**A comparison of crystals that contain niobium by electron–phonon coupling constant, mean nearest-neighbour distance and basal-plane phonon-limited resistivity at 300 K**

My calculations with PBEsol in the unnamed code gave the electron–phonon coupling constant, mean nearest-neighbour distance and basal-plane phonon-limited resistivity at 300 K of the 10 crystals that contain niobium shown in the table.

```json
[
  {"crystal": "NbAl2W5 (P-4m2)", "electron–phonon coupling λ": 0.26, "mean nearest-neighbour distance (Å)": 2.5584, "basal-plane phonon-limited resistivity at 300 K (μΩ cm)": 24.1},
  {"crystal": "NbNiGe (P6_3mc)", "electron–phonon coupling λ": 0.32, "mean nearest-neighbour distance (Å)": 2.4593, "basal-plane phonon-limited resistivity at 300 K (μΩ cm)": 167.3},
  {"crystal": "Nb2AlN (R-3m)", "electron–phonon coupling λ": 0.78, "mean nearest-neighbour distance (Å)": 2.3465, "basal-plane phonon-limited resistivity at 300 K (μΩ cm)": 59.0},
  {"crystal": "TiNbC2 (P-3m1)", "electron–phonon coupling λ": 0.88, "mean nearest-neighbour distance (Å)": 2.2223, "basal-plane phonon-limited resistivity at 300 K (μΩ cm)": 42.3},
  {"crystal": "ZrNbN2 (P-6m2)", "electron–phonon coupling λ": 0.43, "mean nearest-neighbour distance (Å)": 2.2153, "basal-plane phonon-limited resistivity at 300 K (μΩ cm)": 31.9},
  {"crystal": "Nb4WC2N3 (P-6m2)", "electron–phonon coupling λ": 0.26, "mean nearest-neighbour distance (Å)": 2.2056, "basal-plane phonon-limited resistivity at 300 K (μΩ cm)": 19.8},
  {"crystal": "HfNbN (P3m1)", "electron–phonon coupling λ": 0.22, "mean nearest-neighbour distance (Å)": 2.1979, "basal-plane phonon-limited resistivity at 300 K (μΩ cm)": 39.1},
  {"crystal": "Nb3VN4 (P-6m2)", "electron–phonon coupling λ": 0.22, "mean nearest-neighbour distance (Å)": 2.1656, "basal-plane phonon-limited resistivity at 300 K (μΩ cm)": 19.7},
  {"crystal": "HfNb2VN4 (P-6m2)", "electron–phonon coupling λ": 0.21, "mean nearest-neighbour distance (Å)": 2.1539, "basal-plane phonon-limited resistivity at 300 K (μΩ cm)": 21.0},
  {"crystal": "ZrNb2VN4 (P3m1)", "electron–phonon coupling λ": 0.20, "mean nearest-neighbour distance (Å)": 2.1532, "basal-plane phonon-limited resistivity at 300 K (μΩ cm)": 20.7}
]
```

The basal-plane phonon-limited resistivity at 300 K ranges from 19.7 μΩ cm for Nb3VN4 to 167.3 μΩ cm for NbNiGe. In general I found that a higher basal-plane phonon-limited resistivity at 300 K goes together with a larger electron–phonon coupling constant, but not in every case. An example that breaks the pattern is NbNiGe compared with TiNbC2. Its basal-plane phonon-limited resistivity at 300 K (167.3 μΩ cm) is higher than that of TiNbC2 (42.3 μΩ cm), and still its electron–phonon coupling constant (0.32) is smaller than the 0.88 of TiNbC2. Likewise, HfNbN has a higher basal-plane phonon-limited resistivity at 300 K than NbAl2W5 (39.1 μΩ cm and 24.1 μΩ cm), while the electron–phonon coupling constant I calculated for HfNbN, 0.22, is smaller than the 0.26 I got for NbAl2W5. The 7 crystals that contain nitrogen have a mean basal-plane phonon-limited resistivity at 300 K of 30.2 μΩ cm, while the others have a mean of 77.9 μΩ cm.